We calculated the formation energy, transverse speed of sound and mean nearest-neighbour distance of 9 crystals of space group R3 that contain oxygen with MACE-MPA-0 in MACE 0.3.16. The results are collected in the table below. The mean atomic mass follows from the chemical formula alone, so it is not a calculated result.

| crystal | formation energy (eV/atom) | transverse speed of sound (km/s) | mean nearest-neighbour distance (Å) | mean atomic mass (u) |
|---|---|---|---|---|
| Y3Sc2In3O12 | −2.9266 | 3.37 | 2.1454 | 44.7 |
| SrCdSn2O6 | −1.9812 | 2.69 | 2.1391 | 53.3 |
| ScIn3O6 | −2.1950 | 3.22 | 2.1270 | 48.5 |
| MgSc2HfO6 | −3.4996 | 3.79 | 2.0610 | 38.9 |
| LaScAlBiO6 | −2.8108 | 2.77 | 2.0472 | 51.6 |
| YScAlInO6 | −2.9779 | 3.77 | 2.0263 | 37.2 |
| Mg2ZrGeO6 | −2.7004 | 4.03 | 1.9806 | 30.8 |
| LaAl2GaO6 | −2.8711 | 3.79 | 1.9748 | 35.9 |
| Zn2SiSnO6 | −1.9094 | 4.00 | 1.8843 | 37.4 |

The largest mean nearest-neighbour distance in the table belongs to Y3Sc2In3O12 (2.1454 Å), and the smallest to Zn2SiSnO6 (1.8843 Å). The mean nearest-neighbour distance and the transverse speed of sound tend to move in opposite directions: a larger mean nearest-neighbour distance usually goes with a lower transverse speed of sound. The tendency does not hold for Y3Sc2In3O12 and LaScAlBiO6. For Y3Sc2In3O12, the mean nearest-neighbour distance is 2.1454 Å and the transverse speed of sound is 3.37 km/s. For LaScAlBiO6, they are 2.0472 Å and 2.77 km/s. So Y3Sc2In3O12 has the larger mean nearest-neighbour distance but the higher transverse speed of sound. Compare Y3Sc2In3O12 and SrCdSn2O6. Their mean nearest-neighbour distances are close, 2.1454 Å against 2.1391 Å. Their transverse speeds of sound are not: 3.37 km/s against 2.69 km/s.